Table of mean nearest-neighbour distance and band gap for sheets that contain platinum

The table lists 10 sheets that contain platinum together with their mean nearest-neighbour distance and band gap. All values were calculated with PBEsol in GPAW 26.7.0.

```
crystal,mean nearest-neighbour distance (Å),band gap (eV)
Pd2Pt2Te3SeS4,2.336,1.1
ZrHf2PtS8,2.463,0.8
Hf2Pt2Se7S,2.532,0.6
ZrPtSn2Te2Se4S2,2.556,0.2
TiPtTe3S,2.530,0.0
Ta2Pt2TeSeS6,2.427,0.0
Pt2TeSe,2.583,0.0
NbPtSnSe4S2,2.499,0.0
Pt2Sn2Te3SeS4,2.516,0.0
TaPtTeS3,2.449,0.0
```

Does the mean nearest-neighbour distance follow the band gap? For these crystals, no clear pattern emerges. Look at the column for the mean nearest-neighbour distance. Its largest entry, 2.583 Å, is that of Pt2TeSe. Its smallest entry, 2.336 Å, is that of Pd2Pt2Te3SeS4.